## Computed density, volume per atom and formation energy of selected crystals that contain nitrogen

CP2K 2026.2 calculations at the rev-vdW-DF2 level gave the density, volume per atom and formation energy of 15 crystals that contain nitrogen shown in the table. Unlike the other columns, the mean atomic mass is not calculated but taken from the formula.

| crystal | density (g/cm³) | volume per atom (Å³) | mean atomic mass (u) | formation energy (eV/atom) |
|---|---|---|---|---|
| Sn3N4 (I-43d) | 6.3 | 15.4 | 59 | 0.31 |
| Cu3N (ReO3 type) | 6.0 | 14.2 | 51 | 0.29 |
| B2AsN (Pmm2) | 3.4 | 13.7 | 28 | 0.07 |
| ScGaN2 (P3m1) | 4.5 | 13.1 | 36 | -1.13 |
| Tc2N3F3 (C2) | 4.9 | 12.5 | 37 | -0.86 |
| Zn6WMoN8 (Pm) | 6.5 | 12.4 | 49 | -0.39 |
| HfGe5N8 (I-4) | 6.3 | 12.3 | 47 | -0.30 |
| ScInN2 (Amm2) | 6.4 | 12.3 | 47 | -0.96 |
| Si3Ge3N8 (P-6) | 4.2 | 11.6 | 30 | -0.60 |
| ZrSiN2 (P4/mmm) | 5.3 | 11.4 | 37 | -0.74 |
| Hf4NbN5 (R-3m) | 12.8 | 11.4 | 88 | -1.91 |
| TaMoCN (Cm) | 11.8 | 10.7 | 76 | -0.80 |
| Zr2SiN3 (P-3m1) | 6.6 | 10.7 | 42 | -1.25 |
| TaMoN2 (P-6m2) | 12.1 | 10.5 | 76 | -0.97 |
| ScAlN2 (R-3m) | 4.2 | 9.9 | 25 | -1.76 |

- Crystals with a larger volume per atom mostly also have a higher formation energy.
- The trend is broken by ScGaN2 and Si3Ge3N8. With 13.1 Å³, ScGaN2 has a larger volume per atom than Si3Ge3N8 with 11.6 Å³, but the formation energy of ScGaN2 (-1.13 eV/atom) is lower than that of Si3Ge3N8 (-0.60 eV/atom).
- The same kind of exception occurs for Hf4NbN5 and TaMoN2. Although Hf4NbN5 has the larger volume per atom of the two (11.4 Å³ against 10.5 Å³), its formation energy is lower: -1.91 eV/atom against -0.97 eV/atom.